Maximum atomic spin moment and substitution energy computed for point defects in crystals that contain cobalt

The table listed the maximum atomic spin moment and substitution energy of 10 point defects in crystals that contain cobalt, calculated with LDA in VASP.

```
crystal   crystal structure                                                               defect  max. spin moment of an atom (μB)  substitution energy (eV)
Fe7Co                 Im-3m                                           Ni-doped, cell of 32 atoms                             2.168                      0.22
GdCo3B2              P6/mmm                                            C-doped, cell of 36 atoms                             6.756                      0.88
CoNiCu2                P4mm  Au-doped, −3.6% biaxial strain in the (001) plane, cell of 36 atoms                             1.426                      0.54
KCoO2                P4/nmm                                           Pb-doped, cell of 32 atoms                             2.397                      0.85
Co3Pd                  Pmm2                                           Ni-doped, cell of 32 atoms                             1.657                     -0.30
CoO                    R-3m                                           Ga-doped, cell of 28 atoms                             2.163                     -1.53
Co2Pd             CdI2 type                                           Ni-doped, cell of 27 atoms                             1.683                     -0.05
FeCoC2O6                R-3                                           Ga-doped, cell of 40 atoms                             3.538                     -1.80
Al6Co                  R-3m                                           Sn-doped, cell of 28 atoms                             0.322                      0.94
FeCoO4                    –                                    Cu-doped, sheet, cell of 36 atoms                             1.879                      2.97
```

The maximum atomic spin moment and the substitution energy showed no evident connection among these crystals. The substitution energy ranged from -1.80 eV for Ga-doped FeCoC2O6 to 2.97 eV for Cu-doped FeCoO4.

The energies listed were for neutral defects, where atoms were exchanged with the pure elements.